Surface energy and mean nearest-neighbour distance of films with (110) faces that contain selenium

We collect here the surface energy and mean nearest-neighbour distance of 17 films with (110) faces that contain selenium. Each value was computed with SevenNet-l3i5 using SevenNet.

\begin{tabular}{lrrrr}
\hline
crystal & crystal structure & film & surface energy (J/m²) & mean nearest-neighbour distance (Å) \\
\hline
VSbSe4(110) & Imma & 7.7 Å & 0.04 & 2.47 \\
Sn4PbSe5(110) & I4/mmm & 12.0 Å & 0.10 & 2.80 \\
HgSe(110) & zinc blende & 8.9 Å & 0.12 & 2.63 \\
NiCuSe2S2(110) & P2/m & 5.8 Å & 0.13 & 2.27 \\
KAg3Se2(110) & C2/m & 12.7 Å & 0.20 & 2.67 \\
ZnCu2GeSe2S2(110) & Pmn2\_1 & 10.0 Å & 0.20 & 2.30 \\
Sn7Se5S2(110) & C2/m & 8.1 Å & 0.20 & 2.72 \\
PbSe(110) & rock salt & 13.1 Å & 0.26 & 2.91 \\
Pb7Se2S5(110) & C2/m & 8.2 Å & 0.27 & 2.76 \\
Mg2SeS(110) & P4/mmm & 10.6 Å & 0.27 & 2.60 \\
CdSe(110) & zinc blende & 6.6 Å & 0.30 & 2.64 \\
InCuSe2(110) & I-42d & 8.3 Å & 0.31 & 2.44 \\
GaCuSe2(110) & I-42d & 7.9 Å & 0.35 & 2.39 \\
ZnSe(110) & zinc blende & 12.0 Å & 0.36 & 2.45 \\
BaSe(110) & rock salt & 9.4 Å & 0.52 & 3.15 \\
SrSe(110) & rock salt & 13.2 Å & 0.70 & 3.06 \\
RhPSe(110) & P2\_13 & 8.2 Å & 1.23 & 2.28 \\
\hline
\end{tabular}

Of the crystals listed, RhPSe(110) has the highest surface energy, at 1.23 J/m². The lowest surface energy belongs to VSbSe4(110), at 0.04 J/m². The mean nearest-neighbour distance varies without a clear dependence on the surface energy.